Listed below are 9 crystals of two elements with their bulk modulus and estimated Vickers hardness, as calculated with PBE+D3 in SIESTA.

```
crystal,structure,bulk modulus (GPa),estimated Vickers hardness (GPa)
AlN,wurtzite,194,18.06
InN,wurtzite,115,7.28
InAs,zinc blende,50,3.75
InSb,zinc blende,40,2.95
InP,zinc blende,60,4.60
GaAs,zinc blende,68,6.31
AlSb,zinc blende,54,4.63
GaN,wurtzite,185,16.23
GaSb,zinc blende,50,4.54
```

AlN showed the highest estimated Vickers hardness in the table (18.06 GPa), while the lowest estimated Vickers hardness, 2.95 GPa, was found for InSb. The table showed a tendency for crystals of higher bulk modulus to have a higher estimated Vickers hardness. An exception was InP: its bulk modulus of 60 GPa was higher than the 54 GPa of AlSb, yet its estimated Vickers hardness, 4.60 GPa, was lower than that of AlSb, 4.63 GPa. In the series AlSb 4.63 GPa, GaSb 4.54 GPa, InSb 2.95 GPa, each replacement by the next element down the same group lowered the estimated Vickers hardness. A mean estimated Vickers hardness of 13.86 GPa was found for the 3 crystals that contain nitrogen, compared with 4.46 GPa for the remainder.